**Films that contain barium: mean nearest-neighbour distance, surface energy and band gap**

We calculated the mean nearest-neighbour distance, surface energy and band gap of 11 films that contain barium with PBEsol, using Quantum ESPRESSO 7.5. The values are collected below.

| crystal | crystal structure | film | mean nearest-neighbour distance (Å) | surface energy (J/m²) | band gap (eV) |
|---|---|---|---|---|---|
| Ba3Sr(110) | Fm-3m | 3.4 Å | 4.1735 | 0.4 | 0.0 |
| BaPt(11-20) | NiAs type | 5.0 Å | 2.8678 | 0.6 | 0.0 |
| BaTl2(11-20) | P6_3/mmc | 7.9 Å | 3.3060 | 0.6 | 0.0 |
| Ba2Mn2Se2OF2(100) | I4/mmm | 6.4 Å | 2.3625 | 0.7 | 0.0 |
| BaCa(110) | CsCl type | 13.1 Å | 3.9039 | 0.4 | 0.0 |
| BaMoS3(10-10) | P6_3/mmc | 17.3 Å | 2.5796 | 0.3 | 0.0 |
| Ba2TiNbS6(10-10) | P-3m1 | 5.8 Å | 2.5666 | 0.3 | 0.0 |
| Ba2LiOsO6(110) | Fm-3m | 8.6 Å | 2.0545 | 0.7 | 0.0 |
| Ba2Ca5(100) | C2/m | 6.6 Å | 3.7821 | 0.5 | 0.0 |
| BaS(110) | rock salt | 6.7 Å | 3.0969 | 0.8 | 1.2 |
| Ba2SO(11-20) | R-3m | 4.1 Å | 2.5528 | 0.4 | 2.3 |

The mean nearest-neighbour distance is largest for Ba3Sr(110) and smallest for Ba2LiOsO6(110), with values of 4.1735 Å and 2.0545 Å. In this set, the mean nearest-neighbour distance does not follow the surface energy in any clear way.